# Results for maximum gap near the Fermi level and maximum atomic spin moment of titanium-doped crystals

For 11 titanium-doped crystals, the maximum gap near the Fermi level and maximum atomic spin moment were calculated with r2SCAN in VASP 6.6.1, and the results are collected in the following table. Relaxation of the crystal structures had been carried out with PBEsol before the present calculations were made.

```
crystal	crystal structure	defect	max. gap near the Fermi level (eV)	max. spin moment of an atom (μB)
Ga3Sb2As	Pm	Ti-doped, cell of 24 atoms	0.31	0.73
AlGaIn2Sb4	P-4m2	Ti-doped, cell of 32 atoms	0.43	0.88
Sc2SnPbO6	R3	Ti-doped, cell of 30 atoms	0.93	0.39
Al3InN4	P3m1	Ti-doped, cell of 32 atoms	2.40	0.26
CaV2O6	C2/m	Ti-doped, cell of 27 atoms	2.65	0.47
YVO4	I4_1/amd	Ti-doped, cell of 36 atoms	3.20	0.17
ScAlO3	R32	Ti-doped, cell of 40 atoms	3.35	0.76
NaLiTa2O6	R3	Ti-doped, cell of 40 atoms	3.43	0.14
LuH3O3	P6_3	Ti-doped, cell of 28 atoms	3.46	0.92
LaYNb2O8	C2	Ti-doped, cell of 24 atoms	3.83	0.15
Al3GaO6	R3	Ti-doped, cell of 40 atoms	4.36	0.91
```

- The values of the maximum gap near the Fermi level extend from 0.31 eV, obtained for Ti-doped Ga3Sb2As, up to 4.36 eV, obtained for Ti-doped Al3GaO6.
- For these crystals, knowledge of the maximum gap near the Fermi level gives no clear indication of the maximum atomic spin moment.
- When the 8 crystals that contain oxygen are taken separately, their maximum gaps near the Fermi level average 3.15 eV. The other crystals average 1.05 eV.